Here I have collected density, Fermi velocity, density of states near the Fermi level and lattice parameter a for 6 crystals with the hcp structure. All values were calculated with PBE+SOC, using VASP.

| crystal | density (g/cm³) | mean Fermi velocity (×10⁵ m/s) | DOS within 0.2 eV of the Fermi level (states/eV per atom) | a (Å) |
|---|---|---|---|---|
| Ru | 12.3 | 6.27 | 0.838 | 2.716 |
| Tc | 11.4 | 4.90 | 0.995 | 2.745 |
| Ti | 4.6 | 2.68 | 1.100 | 2.935 |
| Lu | 10.0 | 2.82 | 1.729 | 3.503 |
| Y | 4.5 | 2.58 | 1.982 | 3.655 |
| Na | 1.0 | 10.32 | 0.464 | 3.715 |

The lattice parameter a is largest for Na, with 3.715 Å, and smallest for Ru, with 2.716 Å. Broadly, a higher density comes with a smaller lattice parameter a in this table, although the pattern is not strict. Lu and Ti go against this tendency. Lu has the higher density (10.0 g/cm³ against 4.6 g/cm³), yet its lattice parameter a is larger (3.503 Å against 2.935 Å).